### Density of states near the Fermi level and work function for films that contain gold

The table lists 7 films that contain gold. For each, it gives the density of states near the Fermi level and work function. The values were calculated with PBE+D3 in GPAW 26.7.0. Before these calculations, the structures were relaxed with PBEsol.

| crystal | crystal structure | film | DOS within 0.2 eV of the Fermi level (states/eV per atom) | work function (eV) |
|---|---|---|---|---|
| LiInCuAu(110) | F-43m | 8.8 Å | 0.384 | 3.730 |
| Li2AuSn(110) | F-43m | 9.1 Å | 0.338 | 3.971 |
| MgAu(110) | CsCl type | 13.8 Å | 0.287 | 4.116 |
| Al4CuAu(100) | I422 | 6.2 Å | 0.474 | 4.360 |
| MgCdAu2(110) | – | 9 Å, Cd at the surface | 0.334 | 4.406 |
| In2AgAuO4(11-20) | P-6m2 | 8.2 Å | 0.092 | 4.504 |
| TlAuP2(11-20) | R3m | 4.0 Å | 0.497 | 5.006 |

The largest work function belonged to TlAuP2(11-20). It came to 5.006 eV. The smallest belonged to LiInCuAu(110), at 3.730 eV. We looked for a link between density of states near the Fermi level and work function. The table showed none that was clear.